**Change in volume per atom and distance to the site's neighbours of point defects in crystals that contain mercury**

Calculations with PBE in GPAW gave the change in volume per atom and distance to the site's neighbours of 12 point defects in crystals that contain mercury shown in the table.

```
crystal      crystal structure                                             defect  change in volume (%)  mean distance to neighbours (Å)
Zn3Hg3TeSe5               P3m1                                             20% Bi                 3.143                           2.9291
Zn3HgS4                   P3m1  25% Br, +0.75% biaxial strain in the (0001) plane                11.935                           2.8293
LiHgP                      R3m      25% Se, +3% biaxial strain in the (111) plane                 4.269                           2.8268
MgZn2HgSe4                Pmm2                         Cl-doped, cell of 32 atoms                 1.633                           2.8223
ZnHgTeSe                  Pmm2                         Bi-doped, cell of 32 atoms                 0.341                           2.7803
Hg3Te2S                   P3m1                         Ga-doped, cell of 24 atoms                -0.772                           2.7064
SrHg2Si2                  Imm2  7.14% Al, −1.2% biaxial strain in the (001) plane                 0.663                           2.6370
Cd5HgTe3S3                P3m1                         As-doped, cell of 36 atoms                -1.423                           2.6049
HgZnTe2                   P3m1                                            16.7% P                -6.557                           2.5185
ZnCdHgS3                  P3m1                                             25% Ag                -0.954                           2.4827
CuHgSBr                   Pmma                                             25% Se                -0.557                           2.4687
ZnHgS2                      Cm                                           16.7% Al                -1.128                           2.3014
```

Crystals with a larger distance to the site's neighbours tend to have a larger change in volume per atom. One exception: distance to the site's neighbours is 2.6049 Å for As-doped Cd5HgTe3S3 and 2.4687 Å for CuHgSBr with 25% Se, while change in volume per atom is -1.423 % for As-doped Cd5HgTe3S3 and -0.557 % for CuHgSBr with 25% Se, so the change in volume per atom of As-doped Cd5HgTe3S3 is smaller despite its larger distance to the site's neighbours. The tendency also fails for HgZnTe2 with 16.7% P relative to ZnHgS2 with 16.7% Al. With distance to the site's neighbours values of 2.5185 Å and 2.3014 Å, HgZnTe2 with 16.7% P has the larger distance to the site's neighbours, whereas its change in volume per atom of -6.557 % is smaller than the value of -1.128 % for ZnHgS2 with 16.7% Al. Distance to the site's neighbours is almost equal for Zn3HgS4 with 25% Br (2.8293 Å) and Cl-doped MgZn2HgSe4 (2.8223 Å), whereas change in volume per atom is 11.935 % and 1.633 % respectively. Of all entries, Zn3Hg3TeSe5 with 20% Bi has the largest distance to the site's neighbours, at 2.9291 Å, and ZnHgS2 with 16.7% Al the smallest, at 2.3014 Å.